Calculations with GPAW at the PBE0@PBE level supply the minimum direct gap and ionisation energy of the 13 sheets that contain chlorine assembled in the table. The geometries entering these calculations stem from an earlier relaxation with PBE+D3(BJ).

\begin{tabular}{lrrr}
\hline
crystal & form & minimum direct gap (eV) & ionisation energy (eV) \\
\hline
LiBiBr2Cl2 & single layer & 4.82 & 7.66 \\
HfNCl & 2 layers & 4.03 & 7.20 \\
AlCl3 & single layer & 7.80 & 9.28 \\
CdBiClO2 & 2 layers & 4.86 & 8.32 \\
MgZnCl4 & 2 layers & 6.88 & 9.35 \\
NbS2Cl2 & 2 layers & 3.13 & 6.27 \\
CdCl2 & single layer & 6.03 & 9.35 \\
GaTeCl & 3 layers & 3.71 & 7.32 \\
MgCl2 & 3 layers & 7.94 & 9.48 \\
ZnCdCl4 & 2 layers & 6.03 & 9.21 \\
MgCdCl4 & single layer & 6.50 & 9.33 \\
LiBiCl4 & single layer & 4.86 & 8.50 \\
AlGaCl6 & single layer & 6.15 & 9.28 \\
\hline
\end{tabular}

The minimum direct gap spans the range from 3.13 eV for NbS2Cl2 to 7.94 eV for MgCl2. Taken together, the entries show the minimum direct gap growing with the ionisation energy in most cases, so that a higher ionisation energy mostly goes with a larger minimum direct gap. One departure from the trend concerns CdCl2 and AlCl3. Although the ionisation energy of CdCl2 is higher, at 9.35 eV compared with 9.28 eV, its minimum direct gap is smaller, 6.03 eV against 7.80 eV. The 3 crystals that contain magnesium have a mean minimum direct gap of 7.11 eV, compared with 5.14 eV for the remainder.